### Table of band gap and electron affinity for sheets that contain indium

The 16 sheets that contain indium below are listed with their band gap and electron affinity, computed by PBE in Quantum ESPRESSO 7.5.

```
crystal       band gap (eV)  electron affinity (eV)
In2S3                  1.12                   5.759
In2Se3                 0.49                   5.686
Nb2InBiSe4S4           0.42                   5.271
InSbTe2Se              0.57                   5.192
ScInBiSbTe6            0.25                   4.903
GaInSeS                1.29                   4.675
LiInCl4                3.43                   4.620
InI3                   1.86                   4.568
In6TeSe3S2             1.40                   4.527
In8TeSe4S3             1.48                   4.462
InCl3                  3.76                   4.445
In2ICl                 2.00                   2.801
InI                    2.16                   2.737
InBr                   2.41                   2.639
In2TlI3                2.27                   2.639
InCl                   2.78                   2.456
```

Crystals with a larger band gap tend to have a smaller electron affinity. Counter to this, LiInCl4 combines a larger band gap than In2ICl (3.43 eV against 2.00 eV) with a larger electron affinity (4.620 eV against 2.801 eV).

A further exception is In2S3. Its band gap of 1.12 eV is larger than the 0.25 eV of ScInBiSbTe6, yet its electron affinity of 5.759 eV is larger than the 4.903 eV of ScInBiSbTe6. For the 4 members that contain iodine, the mean electron affinity is 3.186 eV. For all other members it is 4.553 eV. In2S3 has the largest electron affinity in the table, 5.759 eV. The smallest is that of InCl, 2.456 eV.